For 6 point defects in crystals that contain tantalum, the table lists maximum atomic spin moment and gap between filled and empty levels as calculated at the HSEsol level in the unnamed plane-wave code. Before these calculations, I relaxed all structures with PBEsol.

```
crystal     crystal structure                        defect  max. spin moment of an atom (μB)  gap between filled and empty levels (eV)
TaAlO4                   C2/m    Cl-doped, cell of 36 atoms                              0.19                                      0.75
Ba2ScTaO6              P4/mmm  Ba vacancy, cell of 29 atoms                              0.34                                      0.00
Ba4Ta2O9               P6_3/m    Mo-doped, cell of 30 atoms                              0.41                                      1.68
Li2TaNbO6                  R3  Nb vacancy, cell of 39 atoms                              0.93                                      0.00
MgTa2O6                Pmn2_1  Ta vacancy, cell of 35 atoms                              0.95                                      1.75
NaLiTaNbO6                 R3  Ta vacancy, cell of 39 atoms                              1.01                                      0.00
```

I see no clear relation between maximum atomic spin moment and gap between filled and empty levels in this table.